# Crystals that contain beryllium: volume per atom, density and Fermi velocity

The table contains 7 crystals that contain beryllium together with their volume per atom, density and Fermi velocity, which were calculated with PBEsol in GPAW.

| crystal | structure | volume per atom (Å³) | density (g/cm³) | mean Fermi velocity (×10⁵ m/s) |
|---|---|---|---|---|
| BeSnS2 | P-4m2 | 20.95 | 3.8 | 3.68 |
| Be3Ni | I4/mmm | 8.38 | 4.2 | 6.78 |
| CrBe2Co | Heusler | 9.34 | 5.7 | 3.33 |
| BeTe | rock salt | 18.62 | 6.1 | 6.91 |
| BeCdTeSe | R3m | 20.34 | 6.7 | 5.64 |
| TiBeCo2 | Heusler | 10.57 | 6.9 | 3.24 |
| BeAu | CsCl type | 12.70 | 13.5 | 13.29 |

The Fermi velocity and the density did not appear to be related in any clear way. Of all the crystals in the table, BeAu had the highest Fermi velocity (13.29 ×10⁵ m/s), and TiBeCo2 had the lowest Fermi velocity (3.24 ×10⁵ m/s).